A table of computed gap between filled and empty levels and change in volume per atom for point defects in crystals that contain calcium

Using HISS in the unnamed plane-wave code, we computed the gap between filled and empty levels and change in volume per atom of 6 point defects in crystals that contain calcium. The table summarizes these results.

```
crystal      crystal structure                      defect  gap between filled and empty levels (eV)  change in volume (%)
CaVO2                     C2/m  Ti-doped, cell of 32 atoms                                      2.82                   0.4
CaGe2O5                    P-1                       5% Se                                      4.68                   4.9
CaWO4                   I4_1/a  Lu-doped, cell of 24 atoms                                      1.90                  -4.8
Ca3Zn2Cu2P4              P-3m1  Sb-doped, cell of 33 atoms                                      0.82                   2.7
CaTiGeO5                  C2/c  Cl-doped, cell of 32 atoms                                      2.95                   3.9
CaSiO3        cubic perovskite  Bi-doped, cell of 40 atoms                                      1.32                   8.9
```

No systematic dependence of the change in volume per atom on the gap between filled and empty levels appears in these data. Among these crystals, the change in volume per atom is largest for Bi-doped CaSiO3 (8.9 %). It is smallest for Lu-doped CaWO4 (-4.8 %).